Results on effective electron mass and volume per atom for crystals of four elements

Calculations with PBE+D3(BJ) in VASP 6.6.1 have now been completed for 12 crystals of four elements, and the table presents the resulting effective electron mass and volume per atom. The column for mean atomic mass requires no calculation, since it is determined by the formula.

```
crystal,structure,electron mass (mₑ),volume per atom (Å³),mean atomic mass (u)
ScBi2SbSe6,R3m,0.198,26.567,106
Ga2In2TeS3,Cm,0.153,26.733,74
Bi3SbTe3S3,R3m,0.461,28.700,123
Ga6In2Se5S3,P3m1,0.132,24.491,71
AlGa2B3P6,Amm2,0.224,19.811,32
Rb2CdI2Cl2,I4/mmm,0.438,35.944,87
BiSbTeSe2,R3m,0.122,28.884,123
ScAgP2S6,P-31c,2.334,20.510,41
Ga2B4P3N3,Amm2,0.573,14.104,26
CaZn2CdBr8,P-1,0.297,27.714,77
Ga2In4Se5S,Cm,0.089,27.082,85
PtSn2Se5S,Cm,0.368,23.771,95
```

At the upper end of the range, Rb2CdI2Cl2 reaches a volume per atom of 35.944 Å³. At the lower end stands Ga2B4P3N3, with 14.104 Å³. Crystals with a higher mean atomic mass tend to have a larger volume per atom as well, although the relation is not strict. ScBi2SbSe6 and CaZn2CdBr8 form an exception: the higher mean atomic mass belongs to ScBi2SbSe6 (106 u, compared with 77 u), whereas its volume per atom (26.567 Å³) is smaller than that of CaZn2CdBr8 (27.714 Å³). A similar departure is observed when PtSn2Se5S is compared with Ga2In2TeS3. The mean atomic mass is higher for PtSn2Se5S (95 u) than for Ga2In2TeS3 (74 u), whereas the volume per atom of PtSn2Se5S (23.771 Å³) is smaller than that of Ga2In2TeS3 (26.733 Å³). Taking separately the 3 crystals that contain phosphorus, one obtains a mean volume per atom of 18.142 Å³. The other crystals give a mean of 27.765 Å³.